### Young's modulus and elastic constant C33 across a set of crystals that contain aluminium

Here we look at 8 crystals that contain aluminium. For each one, the Young's modulus and elastic constant C33 were computed with SevenNet-l3i5, using SevenNet, and the results are collected in the table. We cannot tell from these calculations whether all of the crystals can be made. Some of them exist only on paper.

\begin{tabular}{lrr}
\hline
crystal & Young's modulus (GPa) & C33 (GPa) \\
\hline
Y2ScAl2N5 (R3m) & 115 & 285 \\
Al4CoCu2Rh (P4/mmm) & 78 & 222 \\
AlGa4N5 (R-3m) & 265 & 466 \\
ScAl2InO6 (R3) & 232 & 238 \\
Al5Sb3As2 (I-4m2) & 56 & 84 \\
Al5Ni (I4/mcm) & 82 & 181 \\
Al5In2Sb7 (I-4m2) & 41 & 56 \\
AlGa2As3 (P3m1) & 76 & 113 \\
\hline
\end{tabular}

Start by finding the ends of the range. AlGa4N5 has the highest elastic constant C33 in the table, 466 GPa, and Al5In2Sb7 has the lowest elastic constant C33, 56 GPa. A crystal with a higher elastic constant C33 will, more often than not, also have a higher Young's modulus. The trend breaks for Y2ScAl2N5 and ScAl2InO6: Y2ScAl2N5 has a higher elastic constant C33 (285 GPa, against 238 GPa for ScAl2InO6), but the Young's modulus of Y2ScAl2N5 is lower, at 115 GPa against 232 GPa.